# Crystals that contain nitrogen: minimum direct gap and effective electron mass

This table collects calculated minimum direct gap and effective electron mass for 6 crystals that contain nitrogen. The calculations were carried out in FLEUR with revPBE. Prior to the calculations reported here, each structure was relaxed with PBE. The mean atomic mass in the table is not a calculated result, as it follows directly from the chemical formula.

| crystal | structure | minimum direct gap (eV) | electron mass (mₑ) | mean atomic mass (u) |
|---|---|---|---|---|
| AlN | wurtzite | 4.0 | 0.29 | 20.49 |
| BaZnNF | P4/nmm | 1.6 | 0.33 | 58.93 |
| MgSnN2 | P-4m2 | 0.8 | 0.11 | 42.76 |
| GaN | wurtzite | 1.8 | 0.16 | 41.87 |
| Sc3InN4 | C2/m | 1.5 | 0.48 | 38.21 |
| Sc3InN4 | Cmmm | 0.8 | 0.31 | 38.21 |

The effective electron mass is largest for Sc3InN4 (C2/m), at 0.48 mₑ, and smallest for MgSnN2, at 0.11 mₑ. No clear trend links the mean atomic mass to the effective electron mass in this set of results.